I calculated the minimum direct gaps of 13 crystals of four elements with HSE06 in VASP and list the results in the table below. The geometries come from an earlier relaxation with r2SCAN, not from the method used for the properties. The column of mean atomic masses reflects only the composition given by each formula, not the calculations.

```
crystal             mean atomic mass (u)  minimum direct gap (eV)
ZrSiGeO6 (P2)                         32                      6.4
MgZrTiO5 (Amm2)                       30                      4.9
LaSc2AlO6 (P-3m1)                     35                      4.7
MgGaInO4 (R3m)                        39                      3.9
Sc2AlBiO6 (R3)                        42                      3.8
AlInCu2O4 (P-3m1)                     42                      3.4
LaAlBi2O6 (Pmn2_1)                    68                      3.2
CsLaTi2O6 (P4/mmm)                    46                      3.0
Cu2B2SeS3 (C2)                        40                      2.6
HfTiN2O (I4mm)                        54                      2.5
Y3AlInN5 (R3m)                        48                      2.5
Sc2AlInN4 (Cmmm)                      36                      2.1
Ca2GaCuTe4 (I-42m)                    90                      1.8
```

In general, the minimum direct gap is smaller where the mean atomic mass is higher, although the trend is not strict. An exception: LaAlBi2O6 has a higher mean atomic mass than Sc2AlInN4 (68 u against 36 u), yet its minimum direct gap of 3.2 eV is larger than the 2.1 eV of Sc2AlInN4.

The calculations say nothing about whether each of these crystals can be produced, and some have so far only been described on paper.